## Point defects in crystals that contain indium, calculated change in volume per atom and distance to the site's neighbours

Values of change in volume per atom and distance to the site's neighbours for 16 point defects in crystals that contain indium follow. They were calculated with GFN1-xTB in tblite 0.8.0.

```
crystal      crystal structure                                               defect  change in volume (%)  mean distance to neighbours (Å)
In3AsP2                  I-4m2                           Te-doped, cell of 30 atoms                   2.4                            2.846
Ga2In3P5                 I-4m2                                               20% Te                   9.0                            2.796
In4SbAs3                 P-43m                           Sn-doped, cell of 32 atoms                   0.3                            2.771
AlGa2InAs4                 R3m                           Hg-doped, cell of 48 atoms                   0.6                            2.686
Al2GaInP4                P-4m2                                             6.25% Bi                   3.2                            2.627
AlGa2In2P5                 R3m                                               20% Si                   1.2                            2.610
AlIn3P4                    R3m                           Zn-doped, cell of 32 atoms                   1.2                            2.569
Al3In2AsP4                 R3m                           Sn-doped, cell of 40 atoms                  -0.5                            2.560
Ga3In3As4P2                 Pm                           Si-doped, cell of 24 atoms                   0.1                            2.555
Al2In5AsP6                Imm2                                               10% Sn                  -0.4                            2.539
Ga5In2P7                   R3m                                             6.67% Zn                   0.7                            2.514
Ga2InP3                     Cm  11.1% Mg, −3.6% biaxial strain in the (11-20) plane                  -0.2                            2.402
Al5In2P7                   R3m                           Si-doped, cell of 42 atoms                  -0.3                            2.329
Ga2In2AsP3                 R3m                           Si-doped, cell of 32 atoms                  -0.3                            2.297
AlGa2In3P6                P31m                           Si-doped, cell of 36 atoms                  -1.0                            2.272
InAs               zinc blende                                              6.25% B                  -5.6                            2.051
```

- The largest distance to the site's neighbours belongs to Te-doped In3AsP2, at 2.846 Å. The smallest distance to the site's neighbours belongs to InAs with 6.25% B, at 2.051 Å.
- Where the distance to the site's neighbours is larger, the change in volume per atom is mostly larger as well.
- Compared with Ga2InP3 with 11.1% Mg, Sn-doped Al3In2AsP4 has the larger distance to the site's neighbours (2.560 Å against 2.402 Å), yet its change in volume per atom of -0.5 % is smaller than the -0.2 % of Ga2InP3 with 11.1% Mg.
- With distance to the site's neighbours values of 2.796 Å and 2.771 Å, Ga2In3P5 with 20% Te and Sn-doped In4SbAs3 are close, yet their change in volume per atom differs clearly: 9.0 % against 0.3 %.